Listed below are the density and transverse speed of sound of 13 elemental crystals. The numbers come from calculations with PET-OMat-S as the method and UPET 0.3.1 as the code.

```
crystal        density (g/cm³)  transverse speed of sound (km/s)
Ir (hcp)                  21.9                             2.356
Au (P6_3/mmc)             18.2                             0.736
Hf (hcp)                  13.2                             2.102
Ag (fcc)                  10.0                             1.476
Ni (Fd-3m)                 8.6                             3.009
Co (Fd-3m)                 8.6                             3.006
Ge (I4_1/amd)              6.2                             2.784
Ge (Ia-3)                  5.5                             2.463
Sn (P6_3/mmc)              5.4                             1.848
Ti (hcp)                   4.6                             3.572
C (R-3)                    3.5                            11.582
Mg (hcp)                   1.8                             3.325
Mg (R-3m)                  1.8                             3.151
```

In most pairs of crystals, the one with the higher transverse speed of sound has the lower density. The tendency does not hold for Ni compared with Sn. With 3.009 km/s its transverse speed of sound is higher than the 1.848 km/s of Sn, while its density of 8.6 g/cm³ is higher than 5.4 g/cm³. The transverse speed of sound spans from 0.736 km/s for Au to 11.582 km/s for C.